# Table of band gap on the k-point mesh and maximum atomic spin moment for crystals of four elements

For 8 crystals of four elements, the band gap on the k-point mesh and maximum atomic spin moment were calculated with r2SCAN, using VASP 6.6.1, and are given in the following table. The structures used here are those obtained earlier by relaxation with PBE+U. Zero stands for any gap under 0.1 eV. The column of mean atomic masses does not derive from the calculations. It follows from the composition given by the formula.

\begin{tabular}{lrrrr}
\hline
crystal & structure & mean atomic mass (u) & gap on the k-point mesh (eV) & max. spin moment of an atom (μB) \\
\hline
CrCoNiO4 & Imma & 33 & 0.90 & 2.8 \\
Mn2SbPO6 & Cmcm & 36 & 2.29 & 4.5 \\
LiV2InO7 & C2 & 31 & 3.01 & 0.0 \\
Li2MnAlF7 & Imma & 21 & 3.73 & 4.6 \\
Ba2Y2Fe4O11 & Cmmm & 45 & 0.00 & 4.0 \\
LiNi2AgF6 & Cmcm & 35 & 2.65 & 1.7 \\
K2MgVF7 & Imma & 26 & 1.06 & 1.9 \\
NiCuGe2O6 & C2/c & 36 & 0.96 & 1.7 \\
\hline
\end{tabular}

The band gap on the k-point mesh gives no reliable indication of the maximum atomic spin moment in this set. With respect to the maximum atomic spin moment, the extremes are Li2MnAlF7 at 4.6 μB and LiV2InO7 at 0.0 μB.